Single layers: work function and mean nearest-neighbour distance

This screening covers 11 single layers. For each crystal, the work function and mean nearest-neighbour distance were computed at the LDA level using SIESTA.

```
crystal   work function (eV)  mean nearest-neighbour distance (Å)
GaCuI4                  4.92                                 2.76
TiSiTe                  4.99                                 2.64
TiTe2                   5.08                                 2.74
Ga2TeSe2                5.44                                 2.59
SnTeSe                  5.54                                 2.87
NbCrS4                  5.62                                 2.35
VS2                     5.65                                 2.32
TaMoSe3S                5.82                                 2.47
CuSe                    5.85                                 2.44
RuO2                    6.48                                 1.97
IrO2                    6.53                                 1.99
```

Of all crystals listed, IrO2 has the largest work function (6.53 eV). GaCuI4 has the smallest work function (4.92 eV). In this table, the work function mostly falls as the mean nearest-neighbour distance rises. A few crystals may depart from this. Compare SnTeSe with TiSiTe. The mean nearest-neighbour distance is 2.87 Å for SnTeSe and 2.64 Å for TiSiTe. The work function, however, is 5.54 eV for SnTeSe and 4.99 eV for TiSiTe, so that of SnTeSe is larger. The mean work function is 5.26 eV for the 4 crystals that contain tellurium. It is 5.84 eV for all other crystals listed.